# Table of densities of states near the Fermi level for crystals that contain antimony

For 7 crystals that contain antimony, the densities of states near the Fermi level were calculated with PBE+D3(BJ) using VASP, and the results are collected below. All calculations start from structures that had already been relaxed with PBE. Unlike the other columns, the mean atomic mass is not computed but simply read off from the formula.

```
crystal	mean atomic mass (u)	DOS within 0.2 eV of the Fermi level (states/eV per atom)
AlInSbP (P3m1)	74	0.074
Cu4SbAs (P4mm)	75	0.341
CaSb2 (P2_1/m)	95	0.340
Zn4SbAs (P4mm)	76	0.351
Au4SbAs (P4mm)	164	0.430
AuSbTe2 (R3m)	143	0.599
Ag4SbAs (P4mm)	105	0.419
```

Crystals with a higher mean atomic mass mostly have a higher density of states near the Fermi level as well. CaSb2 does not fit this tendency. Its mean atomic mass is higher than that of Cu4SbAs (95 u against 75 u), yet its density of states near the Fermi level is lower (0.340 states/eV per atom against 0.341 states/eV per atom). Although the mean atomic mass is almost the same for AlInSbP and Cu4SbAs, at 74 u and 75 u, the density of states near the Fermi level differs clearly: 0.074 states/eV per atom against 0.341 states/eV per atom. In the series Cu4SbAs 0.341 states/eV per atom, Ag4SbAs 0.419 states/eV per atom, Au4SbAs 0.430 states/eV per atom, only one element changes, moving down its group, and the density of states near the Fermi level goes up at every step. The density of states near the Fermi level ranges from 0.074 states/eV per atom for AlInSbP up to 0.599 states/eV per atom for AuSbTe2.